### Crystals with the cubic Laves structure: shortest interatomic distances

The values in the table come from PBEsol calculations in the unnamed plane-wave code and give the shortest interatomic distances of 16 crystals with the cubic Laves structure. The column for mean atomic mass comes from the formula alone and not from the calculations.

```
crystal	shortest distance (Å)	mean atomic mass (u)
BiAu2	2.81	201.0
CsBi2	3.40	183.6
LaIr2	2.70	174.5
RbBi2	3.37	167.8
ZrIr2	2.60	158.6
SrIr2	2.70	157.4
In2Au	2.93	142.2
CaIr2	2.65	141.5
LaRu2	2.69	113.7
Ga2Pt	2.54	111.5
HfV2	2.55	93.5
Mg2Sn	2.91	55.8
TiCo2	2.32	55.2
ScFe2	2.42	52.2
MgCu2	2.45	50.5
ScAl2	2.66	33.0
```

The shortest interatomic distance is largest for CsBi2, at 3.40 Å, and smallest for TiCo2, at 2.32 Å. In most cases, a crystal with a higher mean atomic mass also has a larger shortest interatomic distance.

The tendency does not hold for ZrIr2 and Mg2Sn. With 158.6 u against 55.8 u, ZrIr2 has the higher mean atomic mass, yet its shortest interatomic distance is smaller: 2.60 Å against 2.91 Å. A close match in mean atomic mass, 55.8 u for Mg2Sn and 55.2 u for TiCo2, comes here with a clear gap in shortest interatomic distance, 2.91 Å against 2.32 Å. Splitting the table, we find a mean shortest interatomic distance of 3.19 Å for the 3 crystals that contain bismuth and of 2.62 Å for the rest.